This brief covers 10 crystals of space group P6_222. For each, it gives band gap and mean nearest-neighbour distance. The values come from r2SCAN calculations run in VASP 6.6.1.

```
crystal  band gap (eV)  mean nearest-neighbour distance (Å)
MoSi2              0.2                                 2.56
Mg2Pt              0.0                                 2.72
ZnTe               1.0                                 2.69
CdTe               0.6                                 2.87
MoSn2              0.3                                 2.90
WSi2               0.2                                 2.56
CdF2               4.4                                 2.12
Mg2Cu              0.0                                 2.68
NbSi2              0.0                                 2.57
MoGe2              0.0                                 2.65
```

No clear trend links the band gap to the mean nearest-neighbour distance here. At the top of the mean nearest-neighbour distance range is MoSn2, with 2.90 Å. At the bottom is CdF2, with 2.12 Å. Down one group: MoSi2 2.56 Å, MoGe2 2.65 Å, MoSn2 2.90 Å. The mean nearest-neighbour distance rises at each step.